### Young's modulus, Poisson's ratio and volume per atom of crystals of two elements

Here we give the Young's modulus, Poisson's ratio and volume per atom for 13 crystals of two elements. These are calculated values, obtained with PET-OMat-S in UPET 0.3.1.

| crystal | Young's modulus (GPa) | Poisson's ratio | volume per atom (Å³) |
|---|---|---|---|
| AuBi (NiAs type) | 17 | 0.46 | 26.3 |
| Ac3Ge (P6_3/mmc) | 21 | 0.41 | 35.1 |
| HfZn3 (Fm-3m) | 57 | 0.40 | 16.3 |
| NiH (rock salt) | 162 | 0.37 | 6.4 |
| Ag4Pt (R-3m) | 92 | 0.36 | 17.1 |
| Pt3Ru (Cu3Au type) | 214 | 0.35 | 15.2 |
| Fe4Pt (I4/mmm) | 161 | 0.34 | 12.7 |
| MnZn (CsCl type) | 82 | 0.34 | 13.6 |
| TaNi3 (I4/mmm) | 239 | 0.32 | 12.3 |
| Ni2Pd (P-3m1) | 203 | 0.32 | 12.5 |
| Fe3Co5 (Pmm2) | 358 | 0.29 | 10.0 |
| Mn5Si2 (R-3m) | 268 | 0.26 | 11.0 |
| ZrAl3 (I4/mmm) | 182 | 0.20 | 17.5 |

Crystals with a higher Poisson's ratio tend to have a lower Young's modulus, though not without exceptions. NiH goes against the trend when set beside MnZn. Its Poisson's ratio is higher, 0.37 against 0.34, while its Young's modulus is higher, 162 GPa against 82 GPa. At the two ends of the Poisson's ratio range stand AuBi, at the top with 0.46, and ZrAl3, at the bottom with 0.20.